We ran PBEsol calculations in VASP 6.6.1 for 10 oxygen interstitials. The table gives the resulting maximum shift of a host atom and maximum gap near the Fermi level for each of them.

| crystal | crystal structure | defect | max. shift of a host atom (Å) | max. gap near the Fermi level (eV) |
|---|---|---|---|---|
| Ca6PtO8 | Fm-3m | O interstitial, cell of 31 atoms | 0.444 | 1.7 |
| ZrTiO4 | I4_1/a | O interstitial, cell of 25 atoms | 0.486 | 2.8 |
| GeO2 | P4_2/mnm | O interstitial, −0.5% biaxial strain in the (001) plane, cell of 25 atoms | 0.591 | 1.7 |
| ScInSi2O7 | C2 | O interstitial, cell of 34 atoms | 0.394 | 3.3 |
| Mg4Ta2Se9 | P-3c1 | O interstitial, cell of 31 atoms | 1.645 | 0.6 |
| MgZnCdO3 | P2_1/m | O interstitial, cell of 25 atoms | 0.684 | 1.1 |
| AlAsO4 | I-4 | O interstitial, cell of 31 atoms | 0.774 | 2.9 |
| ScGaO3 | P6_3/mmc | O interstitial, cell of 31 atoms | 0.583 | 2.4 |
| Se | P3_221 | O interstitial, cell of 28 atoms | 0.417 | 0.4 |
| NaCrO2 | C2/m | O interstitial, cell of 33 atoms | 0.558 | 1.4 |

The maximum shift of a host atom does not follow the maximum gap near the Fermi level in any clear way in this set. The maximum gap near the Fermi level is largest for the O interstitial in ScInSi2O7 (3.3 eV) and smallest for the O interstitial in Se (0.4 eV).